Crystals that contain gold and their volume per atom, density and maximum atomic spin moment

The table lists 7 crystals that contain gold together with their volume per atom, density and maximum atomic spin moment, as calculated with PBEsol in the unnamed plane-wave code. Unlike the other columns, the mean atomic mass comes straight from the formula rather than from the calculations.

```
crystal    structure  mean atomic mass (u)  volume per atom (Å³)  density (g/cm³)  max. spin moment of an atom (μB)
Cr4InAuS8      F-43m                 55.45                  18.3            5.033                              2.61
NiAuF6            P3                 46.21                  13.0            5.921                              1.33
NiAuF6           P-3                 46.21                  12.9            5.937                              1.26
NiAuF6           R-3                 46.21                  12.8            5.991                              1.35
In3Co4Au       P-6m2                 97.15                  16.3            9.921                              1.90
Ni7Au          Fm-3m                 75.98                  11.3           11.181                              0.70
EuAu2Sn      Heusler                166.15                  21.7           12.708                              6.60
```

The volume per atom is largest for EuAu2Sn and smallest for Ni7Au, with values of 21.7 Å³ and 11.3 Å³. On the whole, the maximum atomic spin moment follows the volume per atom upward, although some crystals may not fit the trend. The trend does not hold for NiAuF6 (P3) compared with NiAuF6 (R-3). With 13.0 Å³ against 12.8 Å³, NiAuF6 (P3) has the larger volume per atom, but its maximum atomic spin moment of 1.33 μB is smaller than that of NiAuF6 (R-3), which is 1.35 μB.